## Films that contain oxygen and their calculated band gap, ionisation energy and electron affinity

The table lists the band gap, ionisation energy and electron affinity of 6 films that contain oxygen. All values were calculated with revPBE+D3 in GPAW. The atomic positions and cell shapes had been optimised with PBE in advance.

| crystal | crystal structure | film | band gap (eV) | ionisation energy (eV) | electron affinity (eV) |
|---|---|---|---|---|---|
| CaMgSn2O6(0001) | – | 10 Å, Ca at the surface | 2.479 | 3.444 | 0.97 |
| SiGeO4(010) | P2_1/c | 4.4 Å | 3.078 | 8.334 | 5.26 |
| GeSnO4(100) | Cmmm | 13.1 Å | 0.698 | 7.820 | 7.12 |
| MgCdSn2O6(0001) | – | 10 Å, Cd at the surface | 2.148 | 5.608 | 3.46 |
| MgZnSn2O6(0001) | – | 10 Å, Zn at the surface | 2.560 | 6.725 | 4.17 |
| MgSnO3(0001) | – | 10 Å, Mg at the surface | 3.004 | 5.931 | 2.93 |

In most cases, a higher ionisation energy goes with a larger electron affinity. One exception concerns SiGeO4(010) and GeSnO4(100). Of the two, SiGeO4(010) has the higher ionisation energy, at 8.334 eV compared with 7.820 eV. Its electron affinity of 5.26 eV is nevertheless smaller than the 7.12 eV found for GeSnO4(100). At 7.12 eV, the electron affinity of GeSnO4(100) is the largest in the set. At 0.97 eV, that of CaMgSn2O6(0001) is the smallest.